**Sheets that contain tellurium: calculated minimum direct gap and mean nearest-neighbour distance**

All entries in the table below, the minimum direct gap and mean nearest-neighbour distance of 10 sheets that contain tellurium, are results of calculations with PBE+D3(BJ) performed in GPAW.

| crystal | form | minimum direct gap (eV) | mean nearest-neighbour distance (Å) |
|---|---|---|---|
| MoTeSe | turned 180°, Se over Mo | 0.861 | 2.5952 |
| InSbTe2Se | 3 layers | 0.553 | 2.9236 |
| In6Te2Se3S | single layer | 1.589 | 2.6597 |
| Sc2BiSbTe2Se4 | single layer | 1.404 | 2.7995 |
| GaTeCl | 2 layers | 2.282 | 2.3666 |
| Sb2TeSe2 | turned 180°, Se over Te | 0.527 | 2.9000 |
| InTe | parallel, Te over In | 1.098 | 2.8155 |
| Mo2TeSe3 | single layer | 1.376 | 2.5588 |
| AlGaIn2Te2Se2 | single layer | 1.225 | 2.5831 |
| Sb2As2Te5Se | 2 layers | 0.463 | 2.8486 |

There is a general tendency for the minimum direct gap to be smaller where the mean nearest-neighbour distance is larger. One exception is InSbTe2Se: its mean nearest-neighbour distance of 2.9236 Å is larger than that of Sb2As2Te5Se (2.8486 Å), but its minimum direct gap, 0.553 eV, is larger than the 0.463 eV of Sb2As2Te5Se. For In6Te2Se3S and Mo2TeSe3, the mean nearest-neighbour distance values are 2.6597 Å and 2.5588 Å, respectively, so In6Te2Se3S has the larger mean nearest-neighbour distance. Its minimum direct gap of 1.589 eV is nevertheless larger than the 1.376 eV of Mo2TeSe3, which again goes against the tendency. The 4 crystals that contain antimony have a mean minimum direct gap of 0.737 eV, the others one of 1.405 eV.